# Computed density, formation energy and volume per atom in crystals of space group Cm

Shown below are 20 crystals of space group Cm with their density, formation energy and volume per atom. All values were calculated with PBEsol using Quantum ESPRESSO 7.5.

```
crystal	density (g/cm³)	formation energy (eV/atom)	volume per atom (Å³)
Cd4TeSeS2	5.4	-0.5164	27.86
HfMoO5	6.0	-2.5525	14.04
VW2CN2	13.2	-0.7048	9.61
GaIn3N4	6.8	-0.1441	14.33
YScIn4N6	6.0	-0.5843	15.52
MgVAsO6	3.6	-1.9983	12.55
In4BiSbP2	5.8	-0.0314	30.57
Ga2SbN	6.2	-0.0189	18.52
SiPb2C	8.2	0.7085	22.97
Hg4TeSe2S	7.9	-0.1615	29.35
Ti2CN	5.3	-1.4715	9.59
ZrTiPb2O6	7.9	-2.4721	13.59
Hg5PbSe3S3	7.6	-0.1913	28.10
Sc3AlIn2N6	5.9	-1.1440	11.20
Na3LiC2O6	2.4	-1.7721	11.40
Cd4HgSe5	6.1	-0.4816	28.38
Na3Cu5O4	4.6	-0.7608	13.63
Hf7TiC5	11.9	-0.8211	14.58
Zr2Hf4CS5	9.1	-1.4307	16.25
Ga6SbAs3P2	5.1	-0.2843	22.64
```

On the whole, the volume per atom and the formation energy rise together: where the volume per atom is larger, the formation energy is mostly higher too. HfMoO5 and VW2CN2 go against this tendency. The volume per atom of HfMoO5 is larger (14.04 Å³ against 9.61 Å³), while its formation energy is lower: −2.5525 eV/atom against −0.7048 eV/atom. A similar volume per atom does not guarantee a similar formation energy. ZrTiPb2O6 (13.59 Å³) and Na3Cu5O4 (13.63 Å³) are close in volume per atom, yet their formation energy is −2.4721 eV/atom and −0.7608 eV/atom. The formation energy ranges from −2.5525 eV/atom for HfMoO5 to 0.7085 eV/atom for SiPb2C. A mean formation energy of −1.9112 eV/atom is found for the 5 crystals that contain oxygen, against −0.4852 eV/atom for all other entries.